### Calculated minimum direct gap, volume per atom and density of crystals of space group Pm

The table below collects the calculated minimum direct gap, volume per atom and density of 17 crystals of space group Pm, obtained with PBE in VASP. As for the mean atomic mass, it follows from the formula and involves no calculation.

```
crystal       mean atomic mass (u)  minimum direct gap (eV)  volume per atom (Å³)  density (g/cm³)
Al3BN4                        18.5                    4.175                 9.438             3.25
Sc2GaBN4                      28.3                    1.863                10.671             4.41
Mg3Zn4CdS8                    44.0                    2.200                21.980             3.32
Mg3CdHg2Te6                  112.7                    0.423                35.544             5.26
Sb2Te2Se                     115.5                    0.297                32.629             5.88
Ge2SnN4                       45.7                    0.858                13.989             5.43
Cd8TeSe3S4                    87.0                    0.174                28.622             5.05
MgZn3TeSe2S                   67.3                    0.582                25.043             4.46
Al4In4SbAs7                   75.8                    0.274                27.158             4.64
Li6MoSiO8                     18.4                    2.703                10.855             2.81
Al3InAs4                      61.9                    0.998                24.900             4.13
ZrSi4GeN8                     27.7                    2.609                12.020             3.83
Al2In4AsP5                    61.9                    0.795                24.841             4.14
Zn2Al2GaInO8                  35.5                    1.820                11.051             5.34
Cd2Pb2Se3S                   113.5                    0.609                25.999             7.25
AlIn2AsN4                     48.4                    0.528                14.638             5.50
La2Y2N3F3                     55.5                    2.416                17.291             5.33
```

A larger minimum direct gap is, for the most part, accompanied by a lower mean atomic mass. For Cd2Pb2Se3S, the minimum direct gap of 0.609 eV exceeds the 0.274 eV of Al4In4SbAs7, yet its mean atomic mass is higher, 113.5 u against 75.8 u, contrary to the trend. Among the 4 crystals that contain tellurium, the mean minimum direct gap is 0.369 eV, compared with 1.681 eV for the remaining ones. Across the table, the minimum direct gap is largest for Al3BN4 (4.175 eV) and smallest for Cd8TeSe3S4 (0.174 eV).